The entries in the table are the distance to the site's neighbours and density of states near the Fermi level of 11 point defects in crystals that contain palladium, computed with r2SCAN in the unnamed code.

| crystal | crystal structure | defect | mean distance to neighbours (Å) | DOS within 0.4 eV of the Fermi level (states/eV per atom) |
|---|---|---|---|---|
| ThPd2Si2 | I4/mmm | Ni-doped, cell of 25 atoms | 2.38 | 0.5 |
| Pd4S | P-42_1c | P-doped, cell of 40 atoms | 2.38 | 0.5 |
| LaPd2Sb2 | P4/nmm | 25% Ge | 2.57 | 0.4 |
| PdSe2 | Pa-3 | 6.25% Sb | 2.63 | 0.5 |
| Pd2Si | P-62m | 11.1% Ge | 2.64 | 0.2 |
| Ni7PdSi4Ge4 | Pm | 12.5% Pb | 2.66 | 0.3 |
| Cu5Au2Pd | P4/mmm | 12.5% Hg | 2.69 | 0.3 |
| Sr2InPd2 | C2/c | 25% Pb | 2.85 | 0.4 |
| MgPd3 | Cu3Au type | 25% Ce | 2.85 | 0.7 |
| LaScPd6 | P4/mmm | In-doped, cell of 32 atoms | 2.88 | 0.2 |
| ThPd | Pnma | Au-doped, cell of 32 atoms | 3.09 | 0.8 |

Although the distance to the site's neighbours is almost equal for PdSe2 with 6.25% Sb (2.63 Å) and Pd2Si with 11.1% Ge (2.64 Å), the density of states near the Fermi level differs markedly, 0.5 states/eV per atom against 0.2 states/eV per atom. Between the distance to the site's neighbours and the density of states near the Fermi level there is no clear relation in this table.